Effective hole mass and minimum direct gap for a set of crystals that contain beryllium

In this exercise we work with 11 crystals that contain beryllium, whose effective hole mass and minimum direct gap were computed at the PBEsol level in GPAW 26.7.0. The mean atomic mass is not a calculated result: it follows directly from the formula.

```
crystal,hole mass (mₑ),mean atomic mass (u),minimum direct gap (eV)
Be4Te3Se (P-4m2),0.297,62,1.744
ZnBeS2 (P3m1),0.543,35,3.146
Be3CdSe3S (R3m),0.461,51,2.529
BeS2 (Cccm),0.208,24,0.929
Be4HgTe5 (I-4),0.279,87,2.246
BeO (wurtzite),0.934,13,7.440
ZnBeTe2 (P3m1),0.300,82,1.948
BeHgS2 (P3m1),0.365,68,0.785
CaBe2P2 (P-3m1),0.265,24,1.365
VBe2BO6 (R3),1.830,18,2.969
LiBeSb (P4/nmm),0.225,46,0.836
```

If the rows are compared pairwise, the one with the larger minimum direct gap usually also has the larger effective hole mass. Against the tendency, Be4HgTe5 combines a larger minimum direct gap than BeHgS2 (2.246 eV against 0.785 eV) with an effective hole mass that is smaller (0.279 mₑ against 0.365 mₑ). Of all entries, VBe2BO6 shows the largest effective hole mass (1.830 mₑ), while BeS2 shows the smallest (0.208 mₑ).